Below are the electron affinity, ionisation energy and minimum direct gap for 8 films that contain oxygen. All values were calculated with LDA using SIESTA 5.4.2. The crystal structures were relaxed beforehand with PBEsol, a different method from the one used for these values.

```
crystal       crystal structure    film  electron affinity (eV)  ionisation energy (eV)  minimum direct gap (eV)
SnO2(001)              P4_2/mnm   4.8 Å                   6.027                   6.361                     0.58
SiO2(010)                    Cc   8.7 Å                   5.245                   6.862                     1.62
Ta2O5(010)                 Pmmn  13.0 Å                   5.042                   5.786                     1.82
GaInO3(0001)                R-3  18.8 Å                   4.849                   6.578                     1.73
AuBiO3(010)                Ama2   6.6 Å                   4.744                   5.751                     1.44
HfGeO4(001)              I4_1/a  10.4 Å                   4.086                   7.773                     3.86
ZrHfO4(010)                  Pc   5.0 Å                   4.044                   7.378                     3.43
YAlO3(11-20)               R-3c   5.3 Å                   2.554                   6.614                     4.07
```

A larger minimum direct gap mostly goes with a smaller electron affinity in this table. The tendency does not hold for Ta2O5(010) and AuBiO3(010): Ta2O5(010) has the larger minimum direct gap, 1.82 eV against 1.44 eV, but a larger electron affinity, 5.042 eV against 4.744 eV. For the electron affinity, the extremes are SnO2(001) at 6.027 eV and YAlO3(11-20) at 2.554 eV.